For 9 crystals of space group P6_3/mmc, the table reports maximum atomic spin moment and band gap on the k-point mesh as obtained from calculations with r2SCAN. These calculations were carried out in VASP. The atomic positions and cell shapes had been optimised with PBE+U in advance. A gap below 0.1 eV counts as zero. Unlike the other columns, the mean atomic mass comes from the formula alone.

```
crystal     max. spin moment of an atom (μB)  gap on the k-point mesh (eV)  mean atomic mass (u)
Ba3SrV2O9                                0.0                           2.0                  49.7
Cs2KNi2F9                                2.2                           1.1                  42.4
Cs3MgFe2F9                               3.7                           0.9                  47.0
Cs3ZnFe2F9                               3.7                           0.9                  49.8
Sr3MnSb2O9                               4.5                           0.8                  47.0
AlInCo4O7                                2.6                           0.6                  37.7
LiNi2AgO4                                1.1                           0.0                  37.0
Ba3Ni2MoO9                               1.2                           0.0                  51.3
Ba3Ni2WO9                                1.2                           0.0                  57.1
```

The mean band gap on the k-point mesh is 0.3 eV over the 4 crystals that contain nickel. Over all other crystals it is 1.0 eV. The table shows no clear relation between the band gap on the k-point mesh and the maximum atomic spin moment.